Calculated data: density of states near the Fermi level, distance to the site's neighbours and change in volume per atom of 12 point defects in crystals that contain iron. Method: LDA. Program: VASP.

| crystal | crystal structure | defect | DOS within 0.4 eV of the Fermi level (states/eV per atom) | mean distance to neighbours (Å) | change in volume (%) |
|---|---|---|---|---|---|
| Fe2CoNiB4 | Pm | 12.5% Al | 0.6 | 2.21 | 6.90 |
| Fe11Si5 | Pm-3m | 20% Sb | 0.9 | 2.49 | 5.19 |
| TiFeCoRe | P4mm | 12.5% Hf | 1.3 | 2.77 | 1.22 |
| CrAl2Fe | P4/mmm | W-doped, cell of 32 atoms | 0.9 | 2.77 | 0.90 |
| Fe3Si | Fm-3m | Ge-doped, cell of 32 atoms | 1.0 | 2.40 | 0.67 |
| Fe3Co | R-3m | 12.5% Zn | 1.1 | 2.43 | 0.38 |
| Fe3CoB2 | Fmm2 | 16.7% Mn, +1.6% biaxial strain in the (010) plane | 1.0 | 2.44 | 0.36 |
| Fe7Co | Im-3m | Cu-doped, cell of 32 atoms | 1.1 | 2.41 | 0.20 |
| FeCoNi2B4 | Pm | Mn-doped, cell of 32 atoms | 0.4 | 2.07 | 0.16 |
| Fe5SiB2 | I4/mcm | 5% Mn | 1.1 | 2.16 | -0.01 |
| Ba2TaFeO6 | P4/mmm | 8.33% H | 0.2 | 2.09 | -0.40 |
| GeFe2O4 | spinel | Al-doped, cell of 28 atoms | 0.5 | 1.77 | -0.76 |

The distance to the site's neighbours follows the change in volume per atom in most cases. A larger change in volume per atom tends to mean a larger distance to the site's neighbours. Fe2CoNiB4 with 12.5% Al goes against this: its change in volume per atom is larger than that of Fe3CoB2 with 16.7% Mn (6.90 % against 0.36 %), yet its distance to the site's neighbours is smaller (2.21 Å against 2.44 Å). Fe2CoNiB4 with 12.5% Al has the largest change in volume per atom in the table, 6.90 %. Al-doped GeFe2O4 has the smallest change in volume per atom, -0.76 %.